The distance to the site's neighbours and change in volume per atom given here for 6 point defects in crystals that contain vanadium were obtained by calculation, using MACE-MPA-0 as implemented in MACE.

| crystal | crystal structure | defect | mean distance to neighbours (Å) | change in volume (%) |
|---|---|---|---|---|
| VMn | CsCl type | 12.5% Mo | 2.552 | 3.276 |
| V2H | I4_1/amd | 25% N | 1.917 | 1.757 |
| V2AlO4 | I4_1/amd | Nb-doped, cell of 28 atoms | 2.134 | 1.321 |
| VC | rock salt | 6.25% Ti | 2.108 | 0.731 |
| VO2 | rutile | 25% Cr | 2.006 | 0.126 |
| Zr2VN3 | P-3m1 | 25% Ti | 2.151 | -3.830 |

In this table, the change in volume per atom and the distance to the site's neighbours show no clear relation to each other. The largest change in volume per atom in the table belongs to VMn with 12.5% Mo, at 3.276 %. The smallest belongs to Zr2VN3 with 25% Ti, at -3.830 %.